### Gap between filled and empty levels and maximum shift of a host atom for a set of sulfur vacancies

Each row gives one of 11 sulfur vacancies. The columns hold the gap between filled and empty levels and maximum shift of a host atom, as calculated with PBEsol in VASP.

| crystal | crystal structure | defect | gap between filled and empty levels (eV) | max. shift of a host atom (Å) |
|---|---|---|---|---|
| Mg2Pb2Se3S | Cm | S vacancy (next to 2 Mg and 4 Pb), cell of 31 atoms | 0.41 | 0.40 |
| SrS2 | I4/mcm | S vacancy, cell of 23 atoms | 1.37 | 0.46 |
| Hg4SeS3 | P-43m | S vacancy, cell of 31 atoms | 0.46 | 0.78 |
| Hf2Sn2TeS7 | Cm | S vacancy (site 3 of 5), cell of 23 atoms | 0.19 | 0.43 |
| MgZn3S4 | P3m1 | S vacancy (site 1 of 4), +1% biaxial strain in the (0001) plane, cell of 31 atoms | 1.62 | 0.67 |
| Sb2Te2S | – | S vacancy, sheet, cell of 34 atoms | 0.18 | 0.09 |
| Sn4Se3S5 | Cm | S vacancy (site 2 of 4), cell of 23 atoms | 0.00 | 0.56 |
| PbS2 | I4/mcm | S vacancy, cell of 23 atoms | 0.00 | 0.19 |
| AlInS3 | P6_3/mmc | S vacancy (3-fold site), cell of 29 atoms | 0.78 | 0.58 |
| Ag3AsS3 | R3c | S vacancy, cell of 27 atoms | 0.78 | 1.36 |
| Pb3SeS2 | P-3m1 | S vacancy, cell of 23 atoms | 0.00 | 0.11 |

In this table, the maximum shift of a host atom tends to be larger where the gap between filled and empty levels is larger. The S vacancy in Mg2Pb2Se3S and the S vacancy in Sn4Se3S5 do not fit the tendency. The gap between filled and empty levels is 0.41 eV for the S vacancy in Mg2Pb2Se3S and 0.00 eV for the S vacancy in Sn4Se3S5. The maximum shift of a host atom is 0.40 Å for the S vacancy in Mg2Pb2Se3S and 0.56 Å for the S vacancy in Sn4Se3S5, so the maximum shift of a host atom of the S vacancy in Mg2Pb2Se3S is smaller. Averaged over the 3 crystals that contain lead, the gap between filled and empty levels is 0.14 eV. Averaged over all others, it is 0.67 eV.